# Density of states near the Fermi level and work function of films with (100) faces

For 12 films with (100) faces we calculated the density of states near the Fermi level and work function with PBEsol in SIESTA 5.4.2, and the table collects those values. We took the structures as relaxed with r2SCAN and then ran the calculations on them.

\begin{tabular}{lrrrr}
\hline
crystal & crystal structure & film & DOS within 0.2 eV of the Fermi level (states/eV per atom) & work function (eV) \\
\hline
Al3Ru4Mo(100) & I4/mmm & 10.6 Å & 0.696 & 4.78 \\
CrP2(100) & C2/m & 10.6 Å & 0.447 & 4.70 \\
Rh2Ru5(100) & C2/m & 4.4 Å & 1.556 & 4.61 \\
NbNi3(100) & Pmmn & 8.4 Å & 0.747 & 4.60 \\
TiNiGe2(100) & Pmn2\_1 & 5.8 Å & 0.825 & 4.40 \\
NbWSi2Ge2(100) & C2/m & 8.1 Å & 0.552 & 4.20 \\
TiNbSi2Ge2(100) & C2 & 8.5 Å & 0.529 & 4.15 \\
Al4CuRu(100) & I422 & 11.9 Å & 0.469 & 4.10 \\
Ta2W2CN3(100) & Imm2 & 4.4 Å & 0.686 & 4.04 \\
HfVSi(100) & P4/nmm & 9.1 Å & 0.853 & 3.76 \\
TaMo2(100) & Fmmm & 6.3 Å & 1.366 & 3.36 \\
HfSi(100) & Pnma & 13.7 Å & 0.460 & 2.43 \\
\hline
\end{tabular}

The work function spans from 2.43 eV for HfSi(100) up to 4.78 eV for Al3Ru4Mo(100). Density of states near the Fermi level and work function don't seem to be connected in any clear way for these crystals. Averaged over the 4 crystals that contain silicon, the work function is 3.64 eV, while the others come to 4.32 eV.